**Calculated degree of spin polarisation near the Fermi level, net spin moment per atom and density of states near the Fermi level of crystals of four elements**

For 18 crystals of four elements we collect here the degree of spin polarisation near the Fermi level, net spin moment per atom and density of states near the Fermi level, obtained from calculations with PBEsol in GPAW 26.7.0 with local orbitals. The mean atomic mass column needs no calculation, since it is fixed by the formula of each crystal.

| crystal | degree of spin polarisation (%) | net moment per atom (μB) | mean atomic mass (u) | DOS within 0.2 eV of the Fermi level (states/eV per atom) |
|---|---|---|---|---|
| HfCoIrSi2 (Cmme) | 5.24 | 0.034 | 97.16 | 0.463 |
| Sr2CdMoS6 (I4/m) | 40.56 | 0.062 | 57.60 | 0.612 |
| CoRuBi2O6 (C2/m) | 4.01 | 0.084 | 67.40 | 0.570 |
| AlRuBi2O6 (R-3) | 79.94 | 0.096 | 64.20 | 0.448 |
| RuGePb2O6 (I4/m) | 60.17 | 0.173 | 68.41 | 0.519 |
| ZrRuPb2O6 (I4/m) | 56.50 | 0.181 | 70.27 | 0.351 |
| RuSnPb2O6 (I4/m) | 73.54 | 0.185 | 73.02 | 0.480 |
| MnAlBi2O6 (R3) | 100.00 | 0.400 | 59.59 | 0.286 |
| FeRuBi2O6 (C2/m) | 30.23 | 0.426 | 67.09 | 0.665 |
| VGeSnC (P3m1) | 21.68 | 0.539 | 63.57 | 0.641 |
| NbFeCo3Cu3 (P-4m2) | 62.59 | 0.564 | 64.52 | 0.600 |
| Fe2BiAsO6 (R3) | 99.89 | 0.600 | 49.16 | 0.402 |
| Fe2BiSbO6 (R3) | 99.72 | 0.600 | 53.84 | 0.426 |
| Fe2BiPO6 (R3m) | 99.40 | 0.600 | 44.76 | 0.355 |
| SrHfFe4Ge4 (C2/m) | 2.18 | 0.667 | 78.00 | 0.646 |
| SrZrFe4Ge4 (C2/m) | 4.62 | 0.700 | 69.27 | 0.646 |
| Mn6Zn2SeC (P4/mmm) | 38.62 | 1.199 | 55.14 | 0.858 |
| MnHgSeS (P3m1) | 42.56 | 1.241 | 91.64 | 0.074 |

- The net spin moment per atom spans a range from 0.034 μB for HfCoIrSi2 to 1.241 μB for MnHgSeS.
- No clear connection between the mean atomic mass and the net spin moment per atom emerges from these data.
- The 3 crystals that contain manganese have a mean net spin moment per atom of 0.947 μB, the others one of 0.367 μB.